# Table of elastic constant C33, shear modulus and density for crystals of four elements

The elastic constant C33, shear modulus and density in this table belong to 9 crystals of four elements and result from calculations with PET-OMat-S in UPET 0.3.1.

```
crystal	structure	C33 (GPa)	shear modulus (GPa)	density (g/cm³)
Ta3NbC2N2	P3m1	325	39.4	10.35
Mn3Zn2Co6Sb	P-3m1	326	84.5	8.83
HfCoNiSi2	I-4m2	276	81.2	8.71
BaSrPt2P2	P-3m1	104	31.4	7.97
SrNiAgAs2	I-4m2	99	23.9	6.68
MgCd3Cu2O6	P31m	150	18.5	5.62
InB2AsP2	P3m1	211	51.2	4.59
Al5In2Sb2As5	R3m	110	30.0	4.31
SrAlGaSe4	P4/nbm	80	15.9	4.27
```

The density is highest for Ta3NbC2N2, at 10.35 g/cm³, and lowest for SrAlGaSe4, at 4.27 g/cm³. In general, a higher elastic constant C33 goes with a higher density in this table.

InB2AsP2 and BaSrPt2P2 go against the tendency. The elastic constant C33 of InB2AsP2 is higher (211 GPa, compared with 104 GPa), and still its density is lower: 4.59 g/cm³ compared with 7.97 g/cm³. Compare Al5In2Sb2As5 and SrNiAgAs2 as well. Of the two, Al5In2Sb2As5 shows the higher elastic constant C33, 110 GPa against 99 GPa, and still its density of 4.31 g/cm³ is lower than the 6.68 g/cm³ of SrNiAgAs2. Split the table into the 3 crystals that contain arsenic and the rest. The mean density is 5.19 g/cm³ in the first group and 7.62 g/cm³ in the second.